The density and mean nearest-neighbour distance of 7 crystals of space group C222 were computed at the PET-MAD-S 1.6 level with UPET. The table below gives the results. No calculation was needed for the mean atomic mass, which followed from the formula.

| crystal | density (g/cm³) | mean nearest-neighbour distance (Å) | mean atomic mass (u) |
|---|---|---|---|
| TiSi2O6 | 2.4 | 1.635 | 22.2 |
| ZrSi2O6 | 2.6 | 1.652 | 27.0 |
| HfSi2O6 | 3.6 | 1.649 | 36.7 |
| TaNb3O8 | 6.8 | 2.007 | 49.0 |
| Zr2HfTiS8 | 4.0 | 2.468 | 55.4 |
| WMo2Si6 | 7.6 | 2.556 | 60.5 |
| ZnNiSn8 | 7.4 | 2.726 | 107.4 |

Crystals with a higher mean atomic mass mostly had a higher density as well. Zr2HfTiS8 (mean atomic mass 55.4 u, density 4.0 g/cm³) and TaNb3O8 (mean atomic mass 49.0 u, density 6.8 g/cm³) did not fit: the crystal with the higher mean atomic mass had the lower density. The volume per atom was 22.9 Å³ for Zr2HfTiS8 and 11.9 Å³ for TaNb3O8. Because density equals the mean atomic mass divided by the volume per atom, this difference made Zr2HfTiS8 the less dense crystal despite its heavier atoms. Of all entries, WMo2Si6 gave the highest density (7.6 g/cm³) and TiSi2O6 the lowest (2.4 g/cm³).